The table below lists band gap, volume per atom and formation energy for 14 crystals that contain scandium, calculated with PBEsol in Quantum ESPRESSO.

| crystal | band gap (eV) | volume per atom (Å³) | formation energy (eV/atom) |
|---|---|---|---|
| ScBN2 (Amm2) | 0.000 | 9.62 | -1.202 |
| ScGaN2 (P-3m1) | 0.479 | 10.30 | -1.119 |
| ScN (NiAs type) | 0.000 | 11.18 | -1.854 |
| YSc2AlN4 (I4/mmm) | 0.290 | 11.42 | -1.688 |
| Sc3InO6 (R3) | 3.980 | 11.80 | -3.123 |
| ScAl2InN4 (Cm) | 2.039 | 12.55 | -1.103 |
| LaScAlBiO6 (Pm) | 1.924 | 13.11 | -2.731 |
| SrLaScO4 (I4mm) | 3.297 | 14.27 | -3.346 |
| Sc4S3N (Pm-3m) | 0.000 | 15.59 | -1.844 |
| ScAuSi (P-62m) | 0.000 | 16.94 | -0.837 |
| ScZn2Se3F (P-6m2) | 0.928 | 17.07 | -1.322 |
| Sc2BiBrO4 (P4/mmm) | 2.216 | 17.98 | -2.470 |
| LiScTaS4 (P2/m) | 0.000 | 18.37 | -1.446 |
| ScBiS2 (C2/c) | 0.000 | 23.91 | -1.294 |

In this table the volume per atom and the band gap show no clear relation.